This brief covers 9 crystals that contain nickel. For each, it gives density, elastic constant C12, elastic constant C44 and Debye temperature. The values come from MACE-MPA-0 calculations run in MACE 0.3.16.

| crystal | density (g/cm³) | C12 (GPa) | C44 (GPa) | elastic Debye temperature (K) |
|---|---|---|---|---|
| Fe2Ni9Pt (P4/mmm) | 10.017 | 172.21 | 128.0 | 458.71 |
| Co2NiRu (P4/mmm) | 9.794 | 163.91 | 134.7 | 502.99 |
| Co7Ni2 (P-31m) | 8.941 | 137.98 | 94.7 | 521.09 |
| CoNi4Si10 (R-3m) | 4.768 | 136.86 | 50.3 | 483.00 |
| BeNi (CsCl type) | 6.262 | 126.37 | 111.5 | 600.13 |
| NiSnBi2O6 (R3) | 8.491 | 113.63 | 49.6 | 331.86 |
| NiAg2Ru (R3m) | 10.295 | 112.20 | 31.3 | 290.63 |
| GdNiBi (half-Heusler) | 10.103 | 51.34 | 39.4 | 252.11 |
| Li2InNi (F-43m) | 5.159 | 45.80 | 44.1 | 311.67 |

- No crystal here exceeds Fe2Ni9Pt in elastic constant C12, at 172.21 GPa. None falls below Li2InNi, at 45.80 GPa.
- The elastic constant C12 and the elastic constant C44 tend to rise together. Crystals with a higher elastic constant C12 mostly have a higher elastic constant C44.
- Compare NiAg2Ru with Li2InNi. The elastic constant C12 of NiAg2Ru is higher, at 112.20 GPa against 45.80 GPa. The elastic constant C44 of NiAg2Ru is lower, at 31.3 GPa against 44.1 GPa. This breaks the trend.
- Compare Co7Ni2 and CoNi4Si10. Their elastic constants C12 are 137.98 GPa and 136.86 GPa, nearly equal. Their elastic constants C44 are 94.7 GPa and 50.3 GPa, clearly apart.